For 9 crystals that contain tellurium, the longitudinal speed of sound, density and bulk modulus were calculated with MACE-MPA-0+D3(BJ), using MACE, and are summarised in the table.

```
crystal        structure  longitudinal speed of sound (km/s)  density (g/cm³)  bulk modulus (GPa)
SnTeO4              Cmmm                               6.296              6.3               174.6
TeSe3O12             P-1                               6.163              5.3               103.0
Zn4CdTeSe4          Imm2                               3.882              5.4                56.6
NbCu3Te2S2          Cmm2                               3.735              5.6                42.5
Mg2Cd6Te3Se4S         Cm                               3.463              5.0                43.2
NaSbTeSe            P2/m                               3.433              5.2                36.1
Cd8Te6SeS           Pmm2                               3.204              5.6                41.9
Cd4Hg4Te6SeS        Pmm2                               2.925              6.7                40.8
Hg7Te5Se2             Cm                               2.673              7.7                39.2
```

The highest bulk modulus in the table is found for SnTeO4 (174.6 GPa), the lowest for NaSbTeSe (36.1 GPa). A general tendency is seen: as the bulk modulus becomes higher, the longitudinal speed of sound mostly becomes higher too. The tendency does not hold for Cd4Hg4Te6SeS compared with NaSbTeSe. With bulk modulus values of 40.8 GPa and 36.1 GPa, their longitudinal speeds of sound are 2.925 km/s and 3.433 km/s, so the longitudinal speed of sound of Cd4Hg4Te6SeS is lower. The 4 crystals that contain sulfur have a mean bulk modulus of 42.1 GPa, the others one of 81.9 GPa.